Band gaps in a set of crystals that contain oxygen

The table lists the band gaps of 10 crystals that contain oxygen, calculated with TPSS in VASP. The crystal structures had been relaxed with r2SCAN before these calculations. The mean atomic mass is taken from the formula, so it is not an output of the calculations.

\begin{tabular}{lrrr}
\hline
crystal & structure & mean atomic mass (u) & band gap (eV) \\
\hline
MgZnO2 & P3m1 & 30.42 & 1.83 \\
HfTiNb2O8 & Pm & 45.01 & 0.00 \\
Hf2TiO6 & P-3m1 & 55.65 & 1.95 \\
LuTi2BiO6 & P4/mmm & 57.57 & 0.00 \\
BaNaSnBiO6 & F-43m & 58.40 & 0.00 \\
Hf2GeO6 & P-3m1 & 58.40 & 2.38 \\
Zr3Hf3N4O6 & Cm & 60.07 & 2.83 \\
HfWO4 & P2\_1 & 71.05 & 0.15 \\
IrW3O8 & Immm & 72.64 & 0.00 \\
PbO2 & rutile & 79.73 & 0.00 \\
\hline
\end{tabular}

LuTi2BiO6 and Hf2GeO6 have nearly the same mean atomic mass (57.57 u and 58.40 u) but clearly different band gaps (0.00 eV and 2.38 eV). The band gap does not follow the mean atomic mass in any clear way for these crystals. Grouping the crystals shows that the 5 which contain hafnium reach a mean band gap of 1.46 eV, against 0.37 eV for the others.

Calculations of this kind cannot tell whether every crystal in this list can actually be made. Some are known only on paper.